Here are 13 crystals of space group Pm with their minimum direct gap and density. Every value was computed with PBEsol, and the runs were done in VASP 6.6.1. Not every crystal here is known to be makeable. Calculations of this kind can't settle that, and some exist only on paper.

| crystal | minimum direct gap (eV) | density (g/cm³) |
|---|---|---|
| Cd4TeSeS2 | 0.21 | 5.4 |
| Cd6TeSe3S2 | 0.31 | 5.5 |
| Si3Ge | 0.52 | 3.2 |
| Al2Ga2SbAs3 | 0.57 | 4.6 |
| Al6Sb5As | 0.67 | 4.2 |
| GaIn2BN4 | 0.70 | 6.5 |
| ScGaIn2N4 | 0.97 | 5.9 |
| Al3Ga5C6 | 1.02 | 5.0 |
| Al2In2AsP3 | 1.02 | 4.0 |
| Al5Ga2InAs6P2 | 1.19 | 4.1 |
| Al2InSbN4 | 1.30 | 5.3 |
| BaSrTi2O6 | 2.33 | 5.6 |
| ZrHfSnPb3O9 | 2.84 | 9.1 |

- We see no clear connection between the density and the minimum direct gap across these crystals.
- At the top of the range, the density of ZrHfSnPb3O9 is highest, at 9.1 g/cm³. At the bottom sits Si3Ge, with 3.2 g/cm³.
- Close in density (5.4 g/cm³ and 5.3 g/cm³), Cd4TeSeS2 and Al2InSbN4 still end up well apart in minimum direct gap (0.21 eV and 1.30 eV).